I ran PBEsol calculations in VASP 6.6.1 for 11 films that contain zinc. The table gives their electron affinity, surface energy and mean nearest-neighbour distance.

| crystal | crystal structure | film | electron affinity (eV) | surface energy (J/m²) | mean nearest-neighbour distance (Å) |
|---|---|---|---|---|---|
| ZnWO4(001) | P2/c | 12.3 Å | 4.953 | 1.132 | 1.8612 |
| Mg3ZnO4(110) | P4/mmm | 6.3 Å | 2.469 | 0.944 | 2.0967 |
| Mg4ZnO5(110) | C2/m | 8.5 Å | 3.325 | 2.405 | 1.9715 |
| MgZnSe2(11-20) | P3m1 | 8.2 Å | 3.662 | 0.390 | 2.4339 |
| Zn4TeS3(11-20) | P3m1 | 7.8 Å | 3.521 | 0.313 | 2.3083 |
| Mg2ZnS3(11-20) | P-3m1 | 9.1 Å | 4.039 | 0.921 | 2.4159 |
| LaZnAgAs2(11-20) | P3m1 | 4.3 Å | 3.015 | 0.714 | 2.5970 |
| ZnSiN2(11-20) | R-3m | 5.6 Å | 4.240 | 1.687 | 1.8282 |
| MgZn2O3(010) | Imm2 | 19.4 Å | 4.717 | 1.073 | 1.9467 |
| ZnSb2O6(001) | P4_2/mnm | 14.0 Å | 6.450 | 2.100 | 1.9693 |
| ZnAlPS(11-20) | R3m | 5.7 Å | 4.583 | 0.800 | 2.2857 |

Surface energy and mean nearest-neighbour distance mostly move in opposite directions. Where the surface energy is higher, the mean nearest-neighbour distance is usually smaller. Mg4ZnO5(110) and ZnWO4(001) go against this. Mg4ZnO5(110) has the higher surface energy, 2.405 J/m² against 1.132 J/m². Yet its mean nearest-neighbour distance is larger, 1.9715 Å against 1.8612 Å. LaZnAgAs2(11-20) and Zn4TeS3(11-20) also go against the tendency. With 0.714 J/m² against 0.313 J/m², LaZnAgAs2(11-20) has the higher surface energy. Its mean nearest-neighbour distance of 2.5970 Å is still larger than the 2.3083 Å of Zn4TeS3(11-20).